**Computed density of states near the Fermi level and work function of films with (11-20) faces**

For 9 films with (11-20) faces, the following table gives the density of states near the Fermi level and work function. These values come from calculations with LDA, carried out in CP2K 2026.2. Before these calculations, the crystal structures had been relaxed with a different method, namely PBE.

\begin{tabular}{lrrrr}
\hline
crystal & crystal structure & film & DOS within 0.2 eV of the Fermi level (states/eV per atom) & work function (eV) \\
\hline
Zr4C3N(11-20) & R-3m & 6.6 Å & 0.4 & 3.43 \\
TiMoHN(11-20) & R3m & 5.9 Å & 0.7 & 3.75 \\
TiMoC(11-20) & P3m1 & 4.5 Å & 0.9 & 3.80 \\
FeNi(11-20) & R-3m & 5.0 Å & 1.1 & 4.21 \\
Ti2PN(11-20) & R-3m & 6.4 Å & 0.6 & 4.30 \\
Ti(11-20) & P6/mmm & 9.1 Å & 1.6 & 4.35 \\
AlInBi2(11-20) & R-3m & 8.5 Å & 0.6 & 4.47 \\
CoAgAs2(11-20) & P-3m1 & 7.6 Å & 0.8 & 4.99 \\
Si2GeC(11-20) & P3m1 & 5.2 Å & 0.5 & 5.04 \\
\hline
\end{tabular}

Of all the crystals in the table, Si2GeC(11-20) has the largest work function, at 5.04 eV, whereas Zr4C3N(11-20) has the smallest work function, at 3.43 eV. Comparing the density of states near the Fermi level with the work function across the table, we find no consistent pattern connecting them.